Computed gap between filled and empty levels and maximum atomic spin moment for a set of point defects in crystals that contain aluminium

The table below gives the gap between filled and empty levels and maximum atomic spin moment for 8 point defects in crystals that contain aluminium. All values were obtained from PBEsol calculations carried out in CP2K 2026.2. The crystal structures used in these calculations had been relaxed beforehand with r2SCAN.

| crystal | crystal structure | defect | gap between filled and empty levels (eV) | max. spin moment of an atom (μB) |
|---|---|---|---|---|
| HfTiAl4O10 | Amm2 | 5% N | 0.11 | 0.7 |
| AlGaB2N4 | Amm2 | N vacancy (next to 2 B), cell of 31 atoms | 0.21 | 0.4 |
| AlAgO2 | Pna2_1 | Zn-doped, cell of 32 atoms | 0.00 | 0.1 |
| LuAlO3 | R3c | 25% Cd | 0.00 | 0.1 |
| AlIn2N3 | P3m1 | In vacancy (site 1 of 2), cell of 23 atoms | 0.00 | 0.8 |
| Al4CdO7 | C2/c | 6.25% Hg | 0.38 | 0.2 |
| AlGa2In2P5 | R3m | Ru-doped, cell of 30 atoms | 0.00 | 0.5 |
| Al6PN5 | Cm | Al vacancy (site 1 of 6), cell of 35 atoms | 0.30 | 0.6 |

The maximum atomic spin moment does not follow the gap between filled and empty levels in any clear way across the table.